For 15 crystals of space group I-4m2 that contain antimony, the shear modulus, elastic constant C44 and elastic constant C11 were calculated with MACE-MPA-0 using MACE 0.3.16, and the results are given below.

| crystal | shear modulus (GPa) | C44 (GPa) | C11 (GPa) |
|---|---|---|---|
| TaSi2SbO8 | 66.12 | 61 | 311.22 |
| SnSbO4 | 29.39 | 15 | 224.54 |
| Pd3Pt3Sb2 | 31.95 | 41 | 205.28 |
| Al5SbAs2P2 | 36.53 | 49 | 135.85 |
| Ag3Pd3Sb2 | 20.80 | 28 | 116.56 |
| AlGa2SbAs2 | 29.12 | 42 | 102.14 |
| Ga3Sb2P | 29.26 | 43 | 96.26 |
| In3SbP2 | 22.49 | 30 | 90.45 |
| Ga2InSbAs2 | 24.85 | 35 | 89.39 |
| GaIn2Sb2P | 22.17 | 32 | 84.74 |
| GaIn2SbAs2 | 21.00 | 30 | 79.85 |
| In3SbAs2 | 18.71 | 27 | 78.28 |
| In5Sb2As3 | 18.51 | 27 | 78.15 |
| GaIn2Sb3 | 19.83 | 28 | 76.17 |
| GaIn4Sb5 | 18.59 | 27 | 73.16 |

Of all entries, TaSi2SbO8 has the highest shear modulus, 66.12 GPa, and In5Sb2As3 the lowest, 18.51 GPa. In this table, elastic constant C11 and shear modulus tend to rise together. Compare Ag3Pd3Sb2 and Ga2InSbAs2: the elastic constant C11 is 116.56 GPa for Ag3Pd3Sb2 and 89.39 GPa for Ga2InSbAs2, yet the shear modulus of Ag3Pd3Sb2, 20.80 GPa, is lower than that of Ga2InSbAs2, 24.85 GPa. Averaged over the 8 crystals that contain indium, the shear modulus is 20.77 GPa, compared with 34.74 GPa for the rest.